# Summary of density, density of states near the Fermi level and mean nearest-neighbour distance for crystals that contain germanium

Listed here are 11 crystals that contain germanium with their density, density of states near the Fermi level and mean nearest-neighbour distance, all calculated at the PBE level using CP2K 2026.2.

<table>
<tr><th>crystal</th><th>density (g/cm³)</th><th>DOS within 0.2 eV of the Fermi level (states/eV per atom)</th><th>mean nearest-neighbour distance (Å)</th></tr>
<tr><td>Si5Ge2C3 (I-4m2)</td><td>3.78</td><td>0.2</td><td>2.03</td></tr>
<tr><td>Si4Ge2SnC3 (R3m)</td><td>4.34</td><td>0.1</td><td>2.02</td></tr>
<tr><td>Ge5Sn (I-4m2)</td><td>5.08</td><td>0.1</td><td>2.55</td></tr>
<tr><td>NiGe (zinc blende)</td><td>5.72</td><td>0.6</td><td>2.31</td></tr>
<tr><td>TaSi2Ge2C (Imm2)</td><td>6.04</td><td>0.3</td><td>2.19</td></tr>
<tr><td>HfTi3Si3Ge (Pm)</td><td>6.25</td><td>0.3</td><td>2.54</td></tr>
<tr><td>GeSnPb2 (P3m1)</td><td>6.84</td><td>0.4</td><td>2.85</td></tr>
<tr><td>ZrGeSb (P4/nmm)</td><td>7.27</td><td>0.4</td><td>2.88</td></tr>
<tr><td>V2WGe6 (C222)</td><td>8.74</td><td>0.5</td><td>2.62</td></tr>
<tr><td>ZrTaGe2 (Pmm2)</td><td>9.42</td><td>0.5</td><td>2.81</td></tr>
<tr><td>VW2SiGe5 (Cm)</td><td>9.92</td><td>0.4</td><td>2.65</td></tr>
</table>

Crystals with a higher density tend to have a larger mean nearest-neighbour distance as well. Compare VW2SiGe5 and ZrGeSb: 9.92 g/cm³ against 7.27 g/cm³ for the density, but 2.65 Å against 2.88 Å for the mean nearest-neighbour distance, so the mean nearest-neighbour distance of VW2SiGe5 is smaller despite its higher density. Splitting the table, the 3 crystals that contain carbon give a mean density of 4.72 g/cm³, the remainder 7.41 g/cm³. The density ranges from 3.78 g/cm³ for Si5Ge2C3 to 9.92 g/cm³ for VW2SiGe5.

As is usual with PBE, volumes come out a little large and densities a little low.